# Table of density and mean nearest-neighbour distance for crystals of space group C2/c

Listed here are 9 crystals of space group C2/c together with their density and mean nearest-neighbour distance, as calculated in UPET at the PET-OMat-S level. Unlike the other columns, the mean atomic mass is fixed by the formula and was not calculated.

```
crystal,mean atomic mass (u),density (g/cm³),mean nearest-neighbour distance (Å)
GaCuW2O8,52.41,7.71,1.92
CsLuC2O6,42.79,4.49,1.56
Y2InN3,55.78,6.50,2.40
Mg3In2N4,39.84,4.77,2.11
Zn3P2O8,29.70,3.59,1.64
AlCuW2O8,48.85,7.43,1.90
InCuW2O8,56.17,7.62,1.93
SnO2,50.24,4.98,1.99
Fe4B3,36.54,7.09,1.96
```

Crystals with a higher density generally have a higher mean atomic mass as well, though not without exception. The tendency does not hold for AlCuW2O8 and Y2InN3. Although AlCuW2O8 has a higher density (7.43 g/cm³, against 6.50 g/cm³ for Y2InN3), its mean atomic mass of 48.85 u is lower than the 55.78 u of Y2InN3.

The lower density of Y2InN3 compared with AlCuW2O8, despite its heavier atoms, comes from its larger volume per atom, 14.241 Å³ against 10.916 Å³. As density is mean atomic mass over volume per atom, this accounts for the difference. The same departure is seen for Fe4B3 relative to CsLuC2O6, where Fe4B3 has the higher density (7.09 g/cm³ against 4.49 g/cm³) and yet a mean atomic mass that is lower (36.54 u versus 42.79 u). More room per atom, 15.809 Å³ against 8.558 Å³, explains why CsLuC2O6 is less dense than Fe4B3 although its atoms are heavier. Density being mean atomic mass divided by volume per atom, the volume wins out here. Averaged over the 3 crystals that contain tungsten, the density is 7.59 g/cm³, compared with 5.24 g/cm³ for the others.